This table gives the distance to the site's neighbours and change in volume per atom of 10 lead-doped crystals. Every value was computed with MACE-MPA-0 using MACE 0.3.16.

| crystal | crystal structure | defect | mean distance to neighbours (Å) | change in volume (%) |
|---|---|---|---|---|
| NaLiTaNbO6 | R3 | Pb-doped, cell of 40 atoms | 2.559 | 4.96 |
| CdS | zinc blende | Pb-doped, cell of 32 atoms | 2.831 | 1.98 |
| SiGe | P6_3mc | Pb-doped, cell of 32 atoms | 2.614 | 1.83 |
| BN | zinc blende | Pb-doped, cell of 54 atoms | 1.939 | 5.16 |
| Al2In3Sb4As | Cm | Pb-doped, cell of 30 atoms | 2.922 | 1.01 |
| Cr2Al | I4/mmm | Pb-doped, cell of 27 atoms | 2.836 | 2.89 |
| AlBN2 | Pmc2_1 | Pb-doped, cell of 32 atoms | 2.142 | 4.82 |
| YGaO3 | P6_3cm | Pb-doped, cell of 30 atoms | 2.323 | 4.53 |
| ScIn2Cu3O6 | P-3m1 | Pb-doped, cell of 36 atoms | 2.292 | 1.87 |
| Au5Sn | R32 | Pb-doped, cell of 24 atoms | 3.058 | 1.11 |

Distance to the site's neighbours and change in volume per atom tend to move in opposite directions here: where the distance to the site's neighbours is larger, the change in volume per atom is usually smaller. Pb-doped NaLiTaNbO6 and Pb-doped ScIn2Cu3O6 run against this tendency: Pb-doped NaLiTaNbO6 has the larger distance to the site's neighbours of the two (2.559 Å against 2.292 Å), yet its change in volume per atom is larger (4.96 % against 1.87 %). Also against the trend: Pb-doped Cr2Al has a larger distance to the site's neighbours than Pb-doped SiGe (2.836 Å vs. 2.614 Å) but a larger change in volume per atom (2.89 % vs. 1.83 %). Pb-doped Au5Sn has the largest distance to the site's neighbours in the table, at 3.058 Å, and Pb-doped BN the smallest, at 1.939 Å. Similar distance to the site's neighbours need not mean similar change in volume per atom: Pb-doped YGaO3 (2.323 Å, 4.53 %) and Pb-doped ScIn2Cu3O6 (2.292 Å, 1.87 %) show this.